**The mean nearest-neighbour distance and surface energy of films with (110) faces, as calculated**

The table lists mean nearest-neighbour distance and surface energy for 12 films with (110) faces. I calculated every value with CHGNet 0.3.0, running the chgnet package.

```
crystal       crystal structure    film  mean nearest-neighbour distance (Å)  surface energy (J/m²)
PbS(110)              rock salt   8.5 Å                                2.784                    0.2
InP(110)            zinc blende  12.5 Å                                2.528                    0.2
NaLaO2(110)            I4_1/amd   8.5 Å                                2.314                    0.9
Al3Co(110)               P4/mmm   5.8 Å                                2.537                    1.0
NaSi2N3(110)             Cmc2_1   4.8 Å                                1.821                    1.1
Pd(110)                     fcc  12.5 Å                                2.729                    1.2
CoPt(110)                P4/mmm  11.3 Å                                2.561                    1.3
FeNi(110)                P4/mmm   7.0 Å                                2.475                    1.4
NbO(110)                  Pm-3m   9.9 Å                                2.029                    1.4
Fe3CoB2(110)               Fmm2   5.4 Å                                2.037                    1.6
Co(110)                     fcc   8.6 Å                                2.390                    1.7
Ta(110)                     bcc   4.7 Å                                2.745                    2.0
```

I can't see any clear relation between the mean nearest-neighbour distance and the surface energy in this table.